For this exercise, 9 crystals that contain tungsten were calculated with LDA in SIESTA, and the table gives their densities of states near the Fermi level. The atomic positions and cell shapes come from an earlier relaxation with PBEsol. The mean atomic mass in the table is simply derived from the formula of each crystal.

```
crystal	structure	DOS within 0.2 eV of the Fermi level (states/eV per atom)	mean atomic mass (u)
WSiC2	P3m1	0.261	58.99
NbWSi4	P4/mmm	0.235	64.85
TiWN2	P-6m2	0.227	64.93
Ba2PdWO6	Fm-3m	0.309	66.09
TiTaWC3	Imm2	0.344	74.78
TaW3Si3Ge	Pmm2	0.520	111.17
W4Mo	C2/m	0.470	166.26
TaW7	P2/m	0.411	183.48
TaW7	P-4m2	0.432	183.48
```

If we order the crystals by mean atomic mass, the density of states near the Fermi level mostly increases along the list as well. Not every pair follows this. Although TaW7 (P2/m) has a higher mean atomic mass than TaW3Si3Ge (183.48 u against 111.17 u), its density of states near the Fermi level is lower (0.411 states/eV per atom against 0.520 states/eV per atom). Likewise, TiWN2 and WSiC2 do not follow the tendency. For TiWN2 we find a mean atomic mass of 64.93 u and a density of states near the Fermi level of 0.227 states/eV per atom, for WSiC2 a mean atomic mass of 58.99 u and a density of states near the Fermi level of 0.261 states/eV per atom. So TiWN2 has the higher mean atomic mass, while its density of states near the Fermi level is lower.